This step of the workflow collects the elastic constant C11, transverse speed of sound and density of states near the Fermi level of 18 crystals of space group P4/nmm, each calculated with PBEsol using the unnamed code.

```
crystal,C11 (GPa),transverse speed of sound (km/s),DOS within 0.2 eV of the Fermi level (states/eV per atom)
ZrPtGe2,228.0,2.73,0.490
ThInTe,116.4,1.97,0.545
ZrCoBC,411.3,4.40,0.300
ZrNiGe2,223.8,3.18,0.639
ZrCoGe2,239.9,3.32,0.534
YMnAl,136.4,2.60,0.885
NaMnP,107.8,3.04,0.523
Gd2BiN,126.5,1.86,0.102
TiV2N,365.4,3.84,0.761
ThAs2,173.7,2.24,0.363
ThAsTe,128.3,2.12,0.293
LaRuC,171.2,2.16,0.941
YMnC,229.5,2.94,0.913
LiCdBi,65.3,1.40,0.353
VWN,575.6,3.58,0.421
TiTa2N,321.6,2.39,0.607
NbRuN,508.0,3.98,0.705
TiNbN2,553.4,5.01,0.434
```

At 0.941 states/eV per atom, the density of states near the Fermi level of LaRuC is the highest in this set, while Gd2BiN has the lowest density of states near the Fermi level, 0.102 states/eV per atom. Knowing the transverse speed of sound of a crystal in this set says little about its density of states near the Fermi level. A similar transverse speed of sound does not mean a similar density of states near the Fermi level here. The transverse speed of sound is 2.12 km/s for ThAsTe and 2.16 km/s for LaRuC, while the density of states near the Fermi level is 0.293 states/eV per atom and 0.941 states/eV per atom. Among the crystals, 3 contain manganese. Their mean density of states near the Fermi level is 0.774 states/eV per atom, compared with 0.499 states/eV per atom for the remaining ones.